### Computed values of density, density of states near the Fermi level and mean nearest-neighbour distance for crystals of space group P3m1

For 10 crystals of space group P3m1, the density, density of states near the Fermi level and mean nearest-neighbour distance were calculated with optB88-vdW, using SIESTA, and are given below. No calculation was needed for the mean atomic mass, which followed from the formula.

| crystal | density (g/cm³) | DOS within 0.2 eV of the Fermi level (states/eV per atom) | mean nearest-neighbour distance (Å) | mean atomic mass (u) |
|---|---|---|---|---|
| HfC | 10.93 | 0.34 | 2.058 | 95.3 |
| PtTeSe | 9.26 | 0.35 | 2.660 | 133.9 |
| Pt2Te2SeS | 9.16 | 0.31 | 2.615 | 126.1 |
| GePb4C3 | 8.39 | 0.28 | 2.415 | 117.2 |
| Hf3Te2Se4 | 7.43 | 0.13 | 2.737 | 123.0 |
| HfMoTe2S2 | 6.74 | 0.35 | 2.622 | 99.0 |
| Ge2Sn3C | 5.77 | 0.30 | 2.410 | 85.6 |
| Si3Sn4C | 4.56 | 0.27 | 2.476 | 71.4 |
| Si3Ge4C | 4.04 | 0.08 | 2.280 | 48.3 |
| Si3C | 2.61 | 0.18 | 2.055 | 24.1 |

Of the crystals in the table, 3 contain silicon. Their density of states near the Fermi level averaged 0.18 states/eV per atom, whereas the others averaged 0.29 states/eV per atom. Where the density was higher, the density of states near the Fermi level was usually higher too. Pt2Te2SeS and HfMoTe2S2 went against this. With a density of 9.16 g/cm³, Pt2Te2SeS exceeded HfMoTe2S2, at 6.74 g/cm³, yet the density of states near the Fermi level of Pt2Te2SeS was 0.31 states/eV per atom and thus lower than the 0.35 states/eV per atom of HfMoTe2S2.